**Crystals that contain beryllium: elastic constant C12, minimum optical phonon frequency, maximum zone-centre phonon frequency without LO shift and Poisson's ratio**

The table holds calculated elastic constant C12, minimum optical phonon frequency, maximum zone-centre phonon frequency without LO shift and Poisson's ratio. It covers 11 crystals that contain beryllium. The method is PET-OMat-S+D3(BJ), and the program is UPET 0.3.1.

<table>
<tr><th>crystal</th><th>structure</th><th>C12 (GPa)</th><th>min. optical phonon at Γ (cm⁻¹)</th><th>max. phonon at Γ, no LO shift (cm⁻¹)</th><th>Poisson's ratio</th></tr>
<tr><td>NaBeBi</td><td>P6_3/mmc</td><td>42</td><td>39.5</td><td>493.46</td><td>0.18</td></tr>
<tr><td>Be2PI</td><td>P3m1</td><td>48</td><td>57.2</td><td>687.54</td><td>0.29</td></tr>
<tr><td>Zn2BeS3</td><td>P3m1</td><td>53</td><td>62.2</td><td>596.09</td><td>0.30</td></tr>
<tr><td>ZnBeTeSe</td><td>P3m1</td><td>43</td><td>55.2</td><td>520.36</td><td>0.28</td></tr>
<tr><td>BeCd2Te2Se</td><td>P3m1</td><td>32</td><td>17.5</td><td>517.52</td><td>0.35</td></tr>
<tr><td>Zn2BeSeS2</td><td>P3m1</td><td>49</td><td>57.8</td><td>544.79</td><td>0.29</td></tr>
<tr><td>Be2BiI</td><td>P3m1</td><td>44</td><td>36.9</td><td>501.97</td><td>0.25</td></tr>
<tr><td>Zn2BeS3</td><td>R3m</td><td>58</td><td>62.5</td><td>594.35</td><td>0.29</td></tr>
<tr><td>Be2AsI</td><td>P3m1</td><td>48</td><td>50.0</td><td>613.48</td><td>0.28</td></tr>
<tr><td>ZnBe3Te2S2</td><td>R3m</td><td>44</td><td>54.8</td><td>618.90</td><td>0.25</td></tr>
<tr><td>Be2SbI</td><td>P3m1</td><td>46</td><td>46.6</td><td>550.96</td><td>0.23</td></tr>
</table>

Where the minimum optical phonon frequency is higher, the elastic constant C12 is usually higher too. ZnBeTeSe and Be2SbI are one exception to this. The minimum optical phonon frequency of ZnBeTeSe is higher (55.2 cm⁻¹ against 46.6 cm⁻¹). Its elastic constant C12 is lower (43 GPa against 46 GPa). For the 3 crystals that contain tellurium, the elastic constant C12 averages 40 GPa. For all others it averages 48 GPa. The elastic constant C12 ranges from 32 GPa for BeCd2Te2Se to 58 GPa for Zn2BeS3 (R3m). Whether all of these crystals can be made is not shown by these calculations. Some have never been made.